## Results for crystals that contain zinc: band gaps

Calculations with PBEsol+D3 in GPAW 26.7.0 were carried out for 9 crystals that contain zinc. The table gives the resulting band gaps. The crystal structures used in these calculations had previously been relaxed with r2SCAN. Mean atomic masses are included for reference. They follow from the formula and are not outputs of the calculations.

| crystal | structure | band gap (eV) | mean atomic mass (u) |
|---|---|---|---|
| ZnCd2Hg3Te6 | P3m1 | 0.000 | 138 |
| Mg3Zn3Se5S | Cm | 1.570 | 58 |
| LiZnSb | P6_3mc | 0.418 | 65 |
| MgZn2CdO4 | Amm2 | 0.666 | 41 |
| CaZn5O6 | P3m1 | 0.774 | 39 |
| Zn4Te3Se | P-4m2 | 0.991 | 90 |
| ZnBeS2 | R3m | 2.738 | 35 |
| K6ZnSe4 | P6_3mc | 1.667 | 56 |
| MgZnO2 | P3m1 | 1.714 | 30 |

- A larger band gap mostly goes together with a lower mean atomic mass in this table.
- One departure from the trend concerns Mg3Zn3Se5S and MgZn2CdO4. With a band gap of 1.570 eV, Mg3Zn3Se5S lies above MgZn2CdO4 at 0.666 eV, but its mean atomic mass, 58 u, is higher than that of MgZn2CdO4, 41 u.
- Another exception is found for K6ZnSe4 and CaZn5O6. Although K6ZnSe4 has the larger band gap, at 1.667 eV against 0.774 eV, its mean atomic mass of 56 u is higher than the 39 u obtained for CaZn5O6.
- At the two ends of the range in band gap are ZnCd2Hg3Te6, with 0.000 eV, and ZnBeS2, with 2.738 eV.